## Density of states near the Fermi level, density and volume per atom of crystals of space group Pmm2 from calculation

Calculations with PBE+D3 in CP2K provided the density of states near the Fermi level, density and volume per atom of the 6 crystals of space group Pmm2 listed here. Only the chemical formula is needed for the mean atomic mass, so it is not a result of the calculations.

| crystal | DOS within 0.2 eV of the Fermi level (states/eV per atom) | density (g/cm³) | volume per atom (Å³) | mean atomic mass (u) |
|---|---|---|---|---|
| CuSn3O4 | 0.20 | 5.7 | 17.75 | 60.46 |
| SnGeSiC | 0.29 | 5.2 | 18.42 | 57.86 |
| AlInAsN | 0.27 | 5.2 | 18.58 | 57.68 |
| AlGaSbN | 0.31 | 5.2 | 18.65 | 58.12 |
| AlBSbP | 0.28 | 4.2 | 19.06 | 47.63 |
| In2Ag4SnSb | 0.39 | 8.5 | 21.97 | 112.70 |

In general, the density of states near the Fermi level is higher where the volume per atom is larger. The tendency fails for AlInAsN and SnGeSiC. Although AlInAsN has the larger volume per atom, 18.58 Å³ against 18.42 Å³, its density of states near the Fermi level of 0.27 states/eV per atom is lower than the 0.29 states/eV per atom of SnGeSiC. Among these crystals, the volume per atom is largest for In2Ag4SnSb, at 21.97 Å³, and smallest for CuSn3O4, at 17.75 Å³.